### Calculated density, mean nearest-neighbour distance and minimum direct gap of crystals of three elements

For 6 crystals of three elements, the density, mean nearest-neighbour distance and minimum direct gap are given in the following table. The values were obtained from calculations with PBE in VASP. The mean atomic mass in the table is not a result of the calculations. It follows directly from the formula.

| crystal | structure | density (g/cm³) | mean nearest-neighbour distance (Å) | minimum direct gap (eV) | mean atomic mass (u) |
|---|---|---|---|---|---|
| SiPbO4 | C222_1 | 4.47 | 1.79 | 1.5 | 49.88 |
| LiCuO | Cmcm | 3.62 | 1.86 | 1.3 | 28.83 |
| HfGeO4 | Pmn2_1 | 7.77 | 1.96 | 1.9 | 52.52 |
| MgSn2O5 | Cmcm | 5.25 | 2.04 | 1.9 | 42.71 |
| Y5GaN6 | P3m1 | 5.03 | 2.27 | 0.9 | 49.86 |
| Na6Sn2S7 | C2/c | 2.61 | 2.59 | 2.1 | 39.99 |

When the crystals are compared in pairs, the one with the higher mean atomic mass usually also has the higher density. The trend does not hold everywhere. Compared with MgSn2O5, SiPbO4 has a higher mean atomic mass (49.88 u against 42.71 u), but its density is lower (4.47 g/cm³ against 5.25 g/cm³). Why is SiPbO4 less dense than MgSn2O5 when its atoms are heavier? The atoms of SiPbO4 take up more room (18.510 Å³ compared with 13.507 Å³), and this outweighs the greater mass.